# Crystals that contain sulfur, calculated density, mean nearest-neighbour distance and minimum direct gap

We calculated density, mean nearest-neighbour distance and minimum direct gap for 17 crystals that contain sulfur with PBEsol. VASP was used for all runs. The results are listed below.

```
crystal         structure  density (g/cm³)  mean nearest-neighbour distance (Å)  minimum direct gap (eV)
MgSO4                 I-4             1.92                                1.553                    5.666
CuInS2           P6_3/mmc             4.48                                2.235                    0.965
MgZnS2              I-42d             3.06                                2.357                    2.688
Au2BiS3            P2_1/c             8.35                                2.361                    0.733
LiBeAgS2            I-4m2             4.18                                2.365                    2.294
LiCuS        half-Heusler             4.13                                2.374                    0.966
Zn3CdTeSeS2            Cm             5.13                                2.411                    0.393
AgGaS2                R3m             5.41                                2.415                    0.748
K2LiVS4              Fddd             2.20                                2.451                    1.497
ZrTiS4             P2_1/m             4.05                                2.466                    0.416
LiSbS3                R3c             3.78                                2.479                    0.688
PtSn3Se2S6             C2             5.37                                2.484                    0.813
CdS              P4_2/mnm             4.60                                2.498                    1.178
Cd3TeSeS             Imm2             5.51                                2.625                    0.439
Cd4Te2SeS              Cm             5.61                                2.654                    0.400
CdPb2SeS2            P3m1             7.57                                2.854                    0.526
Pb6TeSe2S3           C2/m             8.08                                2.980                    0.237
```

MgSO4 and Pb6TeSe2S3 mark the two ends of the minimum direct gap range. The value is 5.666 eV for MgSO4 and 0.237 eV for Pb6TeSe2S3. The minimum direct gap and the density tend to move in opposite directions in this table. Au2BiS3 and Zn3CdTeSeS2 go against this tendency. Au2BiS3 has the larger minimum direct gap of the two (0.733 eV against 0.393 eV). Yet its density is higher: 8.35 g/cm³ against 5.13 g/cm³.